Crystals of space group Pna2_1 that contain nitrogen, calculated lattice parameter b, density, lattice parameter c and volume per atom

Below are lattice parameter b, density, lattice parameter c and volume per atom of 6 crystals of space group Pna2_1 that contain nitrogen. All values were calculated in SevenNet with SevenNet-0.

```
crystal,b (Å),density (g/cm³),c (Å),volume per atom (Å³)
ZnSnN2,6.8332,6.272,5.552,14.040
CdSiN2,6.7833,5.726,5.292,12.218
ZnGeN2,6.5039,5.870,5.236,11.741
MgGeN2,6.6372,4.297,5.225,12.070
ZnSiN2,6.3387,4.762,5.060,10.590
MgSiN2,6.4855,3.077,5.034,10.849
```

The volume per atom ranges from 10.590 Å³ for ZnSiN2 to 14.040 Å³ for ZnSnN2. The sequence by lattice parameter b and the sequence by volume per atom are identical. The 3 crystals that contain silicon have a mean volume per atom of 11.219 Å³, the others one of 12.617 Å³.